Calculated values (PET-OMat-S, UPET) of the formation energy, mean nearest-neighbour distance and lattice parameter c for 11 crystals of the NiAs type follow. Unlike the other columns, the mean atomic mass needs no calculation beyond the formula.

| crystal | mean atomic mass (u) | formation energy (eV/atom) | mean nearest-neighbour distance (Å) | c (Å) |
|---|---|---|---|---|
| CrSe | 65.48 | -0.28 | 2.69 | 6.1953 |
| ZnSe | 72.18 | -0.39 | 2.69 | 6.1697 |
| GaAs | 72.32 | 0.00 | 2.70 | 6.5975 |
| SiSn | 73.40 | 0.39 | 2.86 | 6.8284 |
| RhAs | 88.92 | -0.39 | 2.55 | 5.5172 |
| WP | 107.41 | -0.32 | 2.47 | 6.4978 |
| CdTe | 120.00 | -0.25 | 3.08 | 7.1332 |
| InTe | 121.21 | -0.28 | 3.16 | 7.5656 |
| LaI | 132.91 | -1.18 | 3.34 | 9.7179 |
| IrSn | 155.47 | -0.23 | 2.72 | 5.6874 |
| SnBi | 163.84 | 0.09 | 3.23 | 7.5393 |

Where the lattice parameter c is larger, the mean nearest-neighbour distance is mostly larger too. WP goes against this: its lattice parameter c is larger than that of IrSn (6.4978 Å against 5.6874 Å), yet its mean nearest-neighbour distance is smaller (2.47 Å against 2.72 Å).